### Crystals that contain copper, calculated density and volume per atom

I calculated the density and volume per atom for 14 crystals that contain copper with PBEsol, using VASP 6.6.1, and list the results below. The mean atomic mass needs no calculation. I derived it from the formula of each crystal.

\begin{tabular}{lrrr}
\hline
crystal & density (g/cm³) & mean atomic mass (u) & volume per atom (Å³) \\
\hline
CuSn3 (I4/mmm) & 7.70 & 104.92 & 22.63 \\
AlCu (CsCl type) & 5.78 & 45.26 & 13.01 \\
Cu2Te (P6/mmm) & 6.43 & 84.90 & 21.92 \\
CuI (P6\_3/mmc) & 5.70 & 95.22 & 27.72 \\
ZnCu (zinc blende) & 5.33 & 64.46 & 20.08 \\
CaCu2Cl4 (I4/mmm) & 3.65 & 44.14 & 20.10 \\
Cu2SiO3 (R-3m) & 6.00 & 33.86 & 9.38 \\
Al3Cu (P4/mmm) & 4.08 & 36.12 & 14.71 \\
SrCu2As2 (I4/mmm) & 6.53 & 72.91 & 18.54 \\
CaCu2S2 (P-3m1) & 4.63 & 46.26 & 16.59 \\
Al3Cu (P-4m2) & 4.05 & 36.12 & 14.82 \\
Al2Cu (P-1) & 4.55 & 39.17 & 14.30 \\
BeCu2O2 (I4/mmm) & 5.43 & 33.62 & 10.28 \\
CuF (P6\_3/mmc) & 5.12 & 41.27 & 13.39 \\
\hline
\end{tabular}

As a rule, a higher mean atomic mass goes with a larger volume per atom in this table, with some exceptions. AlCu and Al3Cu (P-4m2) go against this: AlCu has the higher mean atomic mass of the two (45.26 u against 36.12 u), yet its volume per atom is smaller (13.01 Å³ against 14.82 Å³). The volume per atom is largest for CuI and smallest for Cu2SiO3.